### Band gaps across a set of crystals that contain arsenic

We calculated the band gaps of 10 crystals that contain arsenic with HSEsol, running the calculations in VASP. The table gathers the results. The geometry of each crystal comes from an earlier relaxation with PBEsol, a separate method. The mean atomic mass is listed for convenience. It is taken from the formula, not from the calculations.

| crystal | mean atomic mass (u) | band gap (eV) |
|---|---|---|
| Al3AsN2 (P3m1) | 31 | 0.0 |
| Mg3AsP (Pmm2) | 36 | 1.8 |
| Al3As2N (I-4m2) | 41 | 1.0 |
| Al5SbAs4 (I-4m2) | 56 | 1.8 |
| NbVAs2Cl2 (P2/m) | 61 | 0.0 |
| Ga6SbAsP4 (Pm) | 62 | 1.3 |
| LiCdAs (half-Heusler) | 65 | 0.7 |
| CaCdAsCl (P-6m2) | 66 | 0.7 |
| Ca2AsI (R-3m) | 70 | 2.1 |
| Ca3In2As4 (Pnnm) | 72 | 0.8 |

The band gap and the mean atomic mass do not follow each other in any clear way across these crystals. We cannot tell from these calculations whether all of the crystals can be made. Some of them exist only on paper.